Computed transverse speed of sound and bulk modulus for crystals of space group P-43m

For 9 crystals of space group P-43m, we calculated the transverse speed of sound and bulk modulus with MACE-MPA-0, using MACE 0.3.16, and the results are collected in the table below. Unlike the other columns, the mean atomic mass comes from the formula rather than from the calculations.

```
crystal     mean atomic mass (u)  transverse speed of sound (km/s)  bulk modulus (GPa)
Rb4VS4                      57.9                             1.215                   9
Na3LiI4                     72.9                             0.951                  13
In4Sb3As                   112.4                             1.814                  43
Cd4SeS3                     78.1                             1.705                  48
Ga4Sb3As                    89.9                             2.233                  50
Al4Sb3As                    68.5                             2.568                  56
Ga3In5Ni4                   84.8                             1.937                  77
Si5Ge3                      44.8                             3.566                  77
V4GaNi4Si3                  49.4                             3.139                 152
```

The highest bulk modulus in the table belongs to V4GaNi4Si3 (152 GPa), and the lowest belongs to Rb4VS4 (9 GPa). In general, the bulk modulus is higher where the transverse speed of sound is higher, although the trend is not strict. Compare Al4Sb3As with Ga3In5Ni4. The transverse speed of sound is higher for Al4Sb3As (2.568 km/s against 1.937 km/s), but the bulk modulus of Al4Sb3As is lower (56 GPa against 77 GPa). The bulk modulus drops steadily along Al4Sb3As 56 GPa, Ga4Sb3As 50 GPa, In4Sb3As 43 GPa, in which only one element changes, each time to the next member down its group. Averaged over the 3 crystals that contain gallium, the bulk modulus is 93 GPa, compared with 41 GPa for the remaining ones.